The table lists the distance to the site's neighbours, density of states near the Fermi level and change in volume per atom of 9 point defects in crystals that contain silicon, calculated with PBE in the unnamed code.

| crystal | crystal structure | defect | mean distance to neighbours (Å) | DOS within 0.4 eV of the Fermi level (states/eV per atom) | change in volume (%) |
|---|---|---|---|---|---|
| WSiC2 | P6_3mc | Cr-doped, cell of 32 atoms | 1.9996 | 0.425 | -0.860 |
| CoNi4Si10 | Immm | 12.5% Cu | 2.4035 | 0.260 | 1.256 |
| CoPtSi2 | Pmc2_1 | Fe-doped, cell of 32 atoms | 2.5250 | 0.290 | -0.029 |
| CoNi3Si4 | R3 | C-doped, cell of 32 atoms | 2.5420 | 0.360 | -1.238 |
| NiSi | P2_13 | 12.5% Al | 2.6299 | 0.449 | 6.256 |
| Ni7PdSi4Ge4 | Pm | 25% In | 2.6689 | 0.313 | 3.044 |
| CrWSi2Ge2 | Amm2 | As-doped, cell of 36 atoms | 2.6890 | 0.269 | 0.780 |
| Co3PtSi3Ge | R3 | 16.7% Ga | 2.7477 | 0.489 | 6.661 |
| SiGe2Sn | Pm | 16.7% Sb | 2.8313 | 0.255 | 4.756 |

Co3PtSi3Ge with 16.7% Ga has the highest density of states near the Fermi level in the table, 0.489 states/eV per atom. SiGe2Sn with 16.7% Sb has the lowest density of states near the Fermi level, 0.255 states/eV per atom. Here the change in volume per atom does not follow the density of states near the Fermi level in any clear pattern. The density of states near the Fermi level of CoNi4Si10 with 12.5% Cu, 0.260 states/eV per atom, is close to that of SiGe2Sn with 16.7% Sb, 0.255 states/eV per atom. The change in volume per atom is not: 1.256 % for CoNi4Si10 with 12.5% Cu, 4.756 % for SiGe2Sn with 16.7% Sb.